Calculations with PBE in VASP gave the density, formation energy and volume per atom shown here. The table contains 7 crystals of space group Cm that contain arsenic.

```
crystal      density (g/cm³)  formation energy (eV/atom)  volume per atom (Å³)
Al5InAs2P4              3.21                       -0.50                22.567
Al2Ga2Sb3As             4.63                       -0.21                28.413
AlIn4As5                5.03                       -0.28                28.407
AlGa3As2P2              4.18                       -0.42                22.226
AlIn2SbAs2              4.96                       -0.24                29.484
AlGa2In2As5             4.94                       -0.32                25.883
Al5Sb2As2P              3.65                       -0.35                25.424
```

The volume per atom ranges from 22.226 Å³ for AlGa3As2P2 to 29.484 Å³ for AlIn2SbAs2. In most cases, the crystal with the larger volume per atom also has the higher formation energy. Some pairs break this pattern. Al5InAs2P4 and AlGa3As2P2 form an exception. The volume per atom of Al5InAs2P4 is 22.567 Å³, against 22.226 Å³ for AlGa3As2P2. The formation energy of Al5InAs2P4 is -0.50 eV/atom, which is lower than the -0.42 eV/atom of AlGa3As2P2.